### Density of states near the Fermi level, formation energy and volume per atom across crystals that contain titanium

The table lists 10 crystals that contain titanium with their density of states near the Fermi level, formation energy and volume per atom. All values come from r2SCAN+SOC calculations run in the unnamed plane-wave code.

```
crystal    structure  DOS within 0.2 eV of the Fermi level (states/eV per atom)  formation energy (eV/atom)  volume per atom (Å³)
TiTaCu2      Heusler                                                       1.14                      0.0904                14.509
Ti2AlCu         P3m1                                                       0.53                     -0.0956                15.427
TiTaAl5Mo     P4/mmm                                                       0.53                     -0.2945                15.707
Ti3TaC4        P-43m                                                       0.38                     -0.3752                13.326
TiTaAl4         Amm2                                                       0.39                     -0.3823                15.781
TiAl2Ru3      P4/mmm                                                       0.63                     -0.7889                13.666
TiMoN           Imma                                                       0.58                     -0.9139                11.983
Ti2AlN      P6_3/mmc                                                       0.45                     -1.2988                13.064
Ti2SiN      P6_3/mmc                                                       0.33                     -1.3167                12.227
Ti2GaN      P6_3/mmc                                                       0.40                     -1.3346                12.886
```

The formation energy and the volume per atom tend to move together. A higher formation energy usually comes with a larger volume per atom. There can be exceptions. Not every pair follows this. For TiTaCu2, the formation energy is 0.0904 eV/atom, above the -0.3823 eV/atom of TiTaAl4. But the volume per atom of TiTaCu2 is 14.509 Å³, which is smaller than the 15.781 Å³ of TiTaAl4. TiTaCu2 has the highest formation energy here, 0.0904 eV/atom. Ti2GaN has the lowest, -1.3346 eV/atom.